The table holds calculated basal-plane product of resistivity and mean free path, mean nearest-neighbour distance and Fermi velocity for 14 crystals that contain silver. The method was r2SCAN, and the program was the unnamed code.

```
crystal           basal-plane product of resistivity and mean free path (×10⁻¹⁶ Ω m²)  mean nearest-neighbour distance (Å)  mean Fermi velocity (×10⁵ m/s)
Ti2CuAg (P3m1)                                                                 24.847                                2.696                             2.0
Ti2AlAg (P3m1)                                                                 16.942                                2.776                             2.9
AgPt (I4_1/amd)                                                                16.813                                2.813                             3.4
TiAl2Ag (I-4m2)                                                                11.484                                2.761                             4.1
AlAg (NiAs type)                                                                9.976                                2.792                             8.6
TiAgIr2 (P4/mmm)                                                                8.985                                2.736                             3.1
Cu2AgSb (P-6m2)                                                                 8.803                                2.552                             8.6
NiCu2Ag (P4mm)                                                                  8.533                                2.499                             5.5
AlAg (I4_1/amd)                                                                 8.272                                2.830                            10.3
Ag2Au (R-3m)                                                                    8.128                                2.884                            13.5
AlCuAg2 (I-4m2)                                                                 7.905                                2.733                            10.7
AgRh (P3m1)                                                                     7.147                                2.691                             3.5
Ag3Ir (P-6m2)                                                                   7.067                                2.784                             5.1
Al3Ag (P4/mmm)                                                                  6.674                                2.836                            11.8
```

The basal-plane product of resistivity and mean free path ranges from 6.674 ×10⁻¹⁶ Ω m² for Al3Ag to 24.847 ×10⁻¹⁶ Ω m² for Ti2CuAg. Sort the crystals by Fermi velocity. The basal-plane product of resistivity and mean free path then mostly falls. So a higher Fermi velocity tends to mean a smaller basal-plane product of resistivity and mean free path. The trend fails for AlAg (NiAs type) and AgRh. Their Fermi velocity values are 8.6 ×10⁵ m/s and 3.5 ×10⁵ m/s. Their basal-plane product of resistivity and mean free path values are 9.976 ×10⁻¹⁶ Ω m² and 7.147 ×10⁻¹⁶ Ω m². The basal-plane product of resistivity and mean free path of AlAg (NiAs type) is larger, although its Fermi velocity is higher. Split the table in two. The 4 crystals that contain titanium have a mean basal-plane product of resistivity and mean free path of 15.565 ×10⁻¹⁶ Ω m². The rest have 8.932 ×10⁻¹⁶ Ω m².